Calculated change in volume per atom and distance to the site's neighbours for point defects in crystals that contain oxygen

The table below lists the change in volume per atom and distance to the site's neighbours of 10 point defects in crystals that contain oxygen, calculated with SevenNet-0+D3(BJ) in SevenNet.

| crystal | crystal structure | defect | change in volume (%) | mean distance to neighbours (Å) |
|---|---|---|---|---|
| ZrHfTi2O8 | Cmm2 | 12.5% P | 12.8 | 2.53 |
| AgNO2 | Imm2 | Hg-doped, cell of 32 atoms | 2.6 | 2.42 |
| TaGaO4 | P2/c | 12.5% S | 10.2 | 2.38 |
| Zr3HfO8 | Pmm2 | Y-doped, cell of 48 atoms | 0.5 | 2.27 |
| Ga3InCu4O8 | P-3m1 | 4.17% Cl | 0.8 | 2.22 |
| Hf2SiGeO8 | I-4 | Zr-doped, cell of 24 atoms | 0.7 | 2.22 |
| LuVO4 | I4_1/amd | S-doped, cell of 36 atoms | 2.5 | 2.03 |
| MgZn2CdO4 | R3m | 25% N, +0.75% biaxial strain in the (0001) plane | -0.3 | 2.01 |
| ZnO | zinc blende | 6.25% N | 0.3 | 1.96 |
| BaTiO3 | Pmm2 | N-doped, +0.8% biaxial strain in the (100) plane, cell of 40 atoms | 0.6 | 1.91 |

The change in volume per atom is largest for ZrHfTi2O8 with 12.5% P, where it reaches 12.8 %, and smallest for MgZn2CdO4 with 25% N, where it comes to -0.3 %. The table suggests that the change in volume per atom generally follows the distance to the site's neighbours: crystals whose distance to the site's neighbours is larger mostly have a change in volume per atom that is larger too. Y-doped Zr3HfO8 is one case that doesn't fit. Its distance to the site's neighbours of 2.27 Å is larger than the 2.03 Å of S-doped LuVO4. Its change in volume per atom of 0.5 % is smaller than the 2.5 % of S-doped LuVO4.